For 12 crystals of the Cu3Au type, the Fermi velocity and density of states near the Fermi level were computed with r2SCAN+rVV10, using VASP. The results are given in the table. Before these calculations, the structures were relaxed with a different method, PBE. No calculation was needed for the mean atomic mass, since it follows from the formula.

| crystal | mean Fermi velocity (×10⁵ m/s) | DOS within 0.2 eV of the Fermi level (states/eV per atom) | mean atomic mass (u) |
|---|---|---|---|
| FeCo3 | 4.94 | 0.59 | 58 |
| MnPt3 | 4.53 | 0.72 | 160 |
| Mg3In | 10.86 | 0.37 | 47 |
| InAg3 | 12.78 | 0.29 | 110 |
| FeNi3 | 3.83 | 0.60 | 58 |
| FePd3 | 3.85 | 0.62 | 94 |
| AlAg3 | 12.46 | 0.29 | 88 |
| FeAg3 | 2.95 | 1.17 | 95 |
| InPt3 | 4.02 | 0.74 | 175 |
| Fe3Pt | 3.06 | 0.96 | 91 |
| Al3Ni | 7.04 | 0.47 | 35 |
| MnNi3 | 4.19 | 0.48 | 58 |

The Fermi velocity ranges from 2.95 ×10⁵ m/s for FeAg3 to 12.78 ×10⁵ m/s for InAg3. Crystals with a higher density of states near the Fermi level mostly have a lower Fermi velocity, though this is a tendency and not a strict rule.

MnPt3 and FeNi3 go against this trend. MnPt3 has the higher density of states near the Fermi level of the two (0.72 states/eV per atom against 0.60 states/eV per atom), yet its Fermi velocity (4.53 ×10⁵ m/s) is higher than that of FeNi3 (3.83 ×10⁵ m/s). If we separate out the 5 crystals that contain iron, their mean Fermi velocity comes to 3.73 ×10⁵ m/s, against 7.98 ×10⁵ m/s for the rest.